For 11 crystals that contain niobium we calculated the volume per atom and density with PBEsol, running VASP, and the results are summarised below. The mean atomic mass follows from the formula alone and needs no calculation.

\begin{tabular}{lrrr}
\hline
crystal & mean atomic mass (u) & volume per atom (Å³) & density (g/cm³) \\
\hline
Ba2NbSbSe6 (P-3m1) & 96 & 28.79 & 5.56 \\
NbAg (CsCl type) & 100 & 17.35 & 9.61 \\
Nb6AlGa (Pm-3) & 82 & 16.85 & 8.06 \\
NbW6 (Fmmm) & 171 & 15.92 & 17.82 \\
NbPb2O4 (I4/mmm) & 82 & 14.85 & 9.13 \\
NbCu (I4\_1/amd) & 78 & 14.64 & 8.87 \\
RbLiTaNbO6 (R3m) & 46 & 12.82 & 5.99 \\
Nb3W3C5 (Cm) & 81 & 11.45 & 11.74 \\
ZrNb2SnO8 (Pmm2) & 44 & 10.94 & 6.63 \\
ZrNb7N8 (Cmmm) & 53 & 10.64 & 8.32 \\
ScNbO4 (P-4m2) & 34 & 10.42 & 5.36 \\
\hline
\end{tabular}

Crystals with a larger volume per atom tend to have a higher mean atomic mass as well. The tendency does not hold for Ba2NbSbSe6 against NbW6: the volume per atom is larger for Ba2NbSbSe6 (28.79 Å³ against 15.92 Å³), whereas its mean atomic mass is lower (96 u against 171 u). The volume per atom ranges from 10.42 Å³ for ScNbO4 to 28.79 Å³ for Ba2NbSbSe6. Some of these crystals exist only on paper, and calculations of this sort do not show which of them can be made.